### Calculated substitution energy and change in volume per atom of boron-doped crystals

The table below lists the substitution energy and change in volume per atom of 8 boron-doped crystals, all calculated with PET-MAD-S 1.6 in UPET.

| crystal | crystal structure | defect | substitution energy (eV) | change in volume (%) |
|---|---|---|---|---|
| Ti3AlC | Pm-3m | B-doped, cell of 35 atoms | 1.43 | 1.0 |
| Ti6CN5 | C2/m | B-doped, cell of 24 atoms | 2.47 | 1.3 |
| HfTaC2 | R-3m | B-doped, cell of 28 atoms | 0.46 | 0.7 |
| Lu6ZnSnC2 | P4/mmm | B-doped, cell of 30 atoms | 1.53 | 1.2 |
| Zr2SnC | P6_3/mmc | B-doped, cell of 32 atoms | 0.93 | 0.7 |
| SiGe | R3m | B-doped, cell of 32 atoms | 0.65 | -2.7 |
| Si2GeC | R3m | B-doped, cell of 64 atoms | -1.12 | 0.4 |
| SiSn | Cm | B-doped, cell of 32 atoms | 0.94 | -2.7 |

There is a general tendency for a higher substitution energy to come with a larger change in volume per atom, with some exceptions. An exception to this trend shows up with B-doped HfTaC2 and B-doped SiSn. Although B-doped HfTaC2 has the larger change in volume per atom of the two (0.7 % against -2.7 %), its substitution energy is lower, at 0.46 eV against 0.94 eV. The 3 crystals that contain silicon have a mean substitution energy of 0.16 eV, compared with 1.36 eV for the rest.

All defects here are neutral. Their energies are for atoms exchanged with the pure elements.